### A look at the density of states near the Fermi level and work function of sheets that contain selenium

The table below lists the density of states near the Fermi level and work function of 10 sheets that contain selenium. I calculated all values with LDA in SIESTA 5.4.2. I used crystal structures that had already been relaxed with PBE+D3(BJ).

| crystal | form | DOS within 0.2 eV of the Fermi level (states/eV per atom) | work function (eV) |
|---|---|---|---|
| TaSe2 | parallel, Se over a hollow | 0.800 | 5.69 |
| Ta2Se3S | 2 layers | 0.766 | 5.89 |
| TaMoSe4 | 3 layers | 0.590 | 5.79 |
| TaSnSe4 | 2 layers | 0.410 | 5.70 |
| Bi3Se4 | 2 layers | 0.358 | 4.93 |
| ZrSnSe4 | 3 layers | 0.265 | 6.12 |
| Zr2Sn2Se7S | 2 layers | 0.232 | 6.10 |
| HfSnSe4 | single layer | 0.224 | 6.15 |
| TiSnSe4 | single layer | 0.213 | 5.91 |
| ZrSnSe2S2 | 2 layers | 0.190 | 6.21 |

If I sort the table by density of states near the Fermi level, TaSe2 comes out on top at 0.800 states/eV per atom and ZrSnSe2S2 at the bottom at 0.190 states/eV per atom. As a rule of thumb, the density of states near the Fermi level and the work function pull in opposite directions here: where the density of states near the Fermi level is higher, the work function tends to be smaller. Ta2Se3S and Bi3Se4 break the pattern. With 0.766 states/eV per atom, Ta2Se3S has the higher density of states near the Fermi level (against 0.358 states/eV per atom for Bi3Se4), while its work function of 5.89 eV is larger than the 4.93 eV of Bi3Se4. A further case is ZrSnSe4 compared with TiSnSe4. Here ZrSnSe4 has the higher density of states near the Fermi level (0.265 states/eV per atom, against 0.213 states/eV per atom for TiSnSe4), and still its work function of 6.12 eV is larger than the 5.91 eV I obtained for TiSnSe4. If I separate the 4 crystals that contain tantalum from the others, their mean density of states near the Fermi level comes to 0.641 states/eV per atom, compared with 0.247 states/eV per atom.